## Maximum zone-centre phonon frequency without LO shift and volume per atom of crystals of space group R3: calculated values

We calculated the maximum zone-centre phonon frequency without LO shift and volume per atom of 8 crystals of space group R3 using SevenNet-0+D3(BJ) as implemented in SevenNet. The table below collects the values. The column of mean atomic masses derived from the formulas, not from the calculations.

```
crystal,"max. phonon at Γ, no LO shift (cm⁻¹)",mean atomic mass (u),volume per atom (Å³)
Na2TaNbO6,914,41.6,12.083
Mg2TiSiO6,733,22.1,9.542
Mg2HfSiO6,704,35.1,10.055
Mg2ZrSiO6,704,26.4,10.062
Sc2AlGaO6,666,28.3,10.325
AlGaIn2O6,642,42.2,11.034
Zn2GeSnO6,622,41.8,10.883
LuIn3O6,577,61.5,13.174
```

Where the maximum zone-centre phonon frequency without LO shift was higher, the mean atomic mass was usually lower. The tendency did not hold for Na2TaNbO6 and Mg2ZrSiO6. Although Na2TaNbO6 had the higher maximum zone-centre phonon frequency without LO shift, 914 cm⁻¹ against 704 cm⁻¹, its mean atomic mass was higher (41.6 u against 26.4 u). The highest maximum zone-centre phonon frequency without LO shift belonged to Na2TaNbO6 (914 cm⁻¹), the lowest to LuIn3O6 (577 cm⁻¹). Not all of these crystals were necessarily makeable, and calculations like these could not tell. Some existed only on paper.